For 10 films with (11-20) faces that contain aluminium, the work function, density of states near the Fermi level and surface energy were calculated with PBE, using CP2K, and the results are collected in the table.

```
crystal           crystal structure    film  work function (eV)  DOS within 0.2 eV of the Fermi level (states/eV per atom)  surface energy (J/m²)
SrAlGe(11-20)                 P-6m2   4.3 Å               3.442                                                       0.99                   0.81
Al(11-20)                       hcp  15.8 Å               4.290                                                       0.44                   0.99
Al3CuPt(11-20)                 P3m1   4.2 Å               4.628                                                       0.40                   1.25
Al3CoNiAg(11-20)               P3m1   8.4 Å               4.825                                                       0.61                   1.30
Al5Ni2(11-20)                  R-3m   7.1 Å               4.136                                                       0.54                   1.32
Al3NiCu(11-20)                 P3m1   8.2 Å               4.575                                                       0.33                   1.36
AlWCN(11-20)                   P3m1   9.4 Å               4.208                                                       0.29                   1.68
AlB2(11-20)                  P6/mmm   6.0 Å               4.878                                                       0.24                   2.16
TiNbAlC(11-20)               P6_3mc   6.2 Å               3.328                                                       0.69                   2.54
TiTaAlC(11-20)                P-3m1   7.7 Å               3.486                                                       0.61                   2.68
```

No crystal here exceeds SrAlGe(11-20) in density of states near the Fermi level, which reaches 0.99 states/eV per atom, and none falls below AlB2(11-20), which comes to 0.24 states/eV per atom. In most pairs of crystals, the one with the larger work function has the lower density of states near the Fermi level. Al3CoNiAg(11-20) and AlWCN(11-20) go against this tendency: Al3CoNiAg(11-20) has the larger work function (4.825 eV against 4.208 eV), yet its density of states near the Fermi level is higher, 0.61 states/eV per atom against 0.29 states/eV per atom.